The following minimum direct gaps of 9 crystals that contain oxygen come from calculations I ran in GPAW 26.7.0 with PBE. The crystal structures were relaxed beforehand with PBEsol. Note on the table: the mean atomic mass is taken from the formula and is not a calculated quantity.

\begin{tabular}{lrr}
\hline
crystal & minimum direct gap (eV) & mean atomic mass (u) \\
\hline
ZrSi3O8 (C2) & 5.26 & 25.3 \\
K2NbSbO6 (P4/mmm) & 1.43 & 38.9 \\
CuRhO2 (R-3m) & 1.06 & 49.6 \\
Mg3CdSiSnO8 (R3m) & 1.96 & 32.9 \\
Sr2HfTiO6 (Fm-3m) & 2.60 & 49.8 \\
LaTaPb2O6 (C2/m) & 1.97 & 83.0 \\
WTeO6 (P4/mmm) & 1.19 & 50.9 \\
Zr2InTlO6 (Amm2) & 1.70 & 59.8 \\
Ta2O5 (Pmm2) & 2.72 & 63.1 \\
\hline
\end{tabular}

For these crystals, mean atomic mass and minimum direct gap appear unrelated. I find the largest value of minimum direct gap for ZrSi3O8, 5.26 eV, and the smallest for CuRhO2, 1.06 eV.